The table below lists the mean nearest-neighbour distance and maximum zone-centre phonon frequency without LO shift of 10 crystals that contain molybdenum, all calculated with PET-OMat-S in UPET.

| crystal | structure | mean nearest-neighbour distance (Å) | max. phonon at Γ, no LO shift (cm⁻¹) |
|---|---|---|---|
| CrMoN2 | P4/mmm | 2.094 | 450 |
| Ga2FeMoGe2 | P-4m2 | 2.538 | 245 |
| Hf2MoGeO8 | Pmm2 | 2.024 | 695 |
| TaVMoO8 | Cm | 1.804 | 917 |
| Ta2WMoSi8 | Cmm2 | 2.643 | 392 |
| TiMoN | R3m | 2.088 | 563 |
| Ta3MoO6 | R3 | 2.099 | 592 |
| NbMo3 | Fm-3m | 2.768 | 238 |
| Zr3MoSi4 | Pm | 2.576 | 397 |
| Au7Mo | Im-3m | 2.858 | 155 |

No crystal in the table exceeds the maximum zone-centre phonon frequency without LO shift of TaVMoO8, which is 917 cm⁻¹, and none falls below that of Au7Mo, which is 155 cm⁻¹. The maximum zone-centre phonon frequency without LO shift and the mean nearest-neighbour distance broadly move in opposite directions: the crystals with a higher maximum zone-centre phonon frequency without LO shift are, for the most part, those with a smaller mean nearest-neighbour distance. Compare Ta2WMoSi8 with Ga2FeMoGe2: Ta2WMoSi8 has the higher maximum zone-centre phonon frequency without LO shift, 392 cm⁻¹ as against 245 cm⁻¹, and yet its mean nearest-neighbour distance (2.643 Å) is larger than that of Ga2FeMoGe2 (2.538 Å). If we group together the 3 crystals that contain oxygen, their maximum zone-centre phonon frequencies without LO shift average 735 cm⁻¹. The other crystals average 349 cm⁻¹.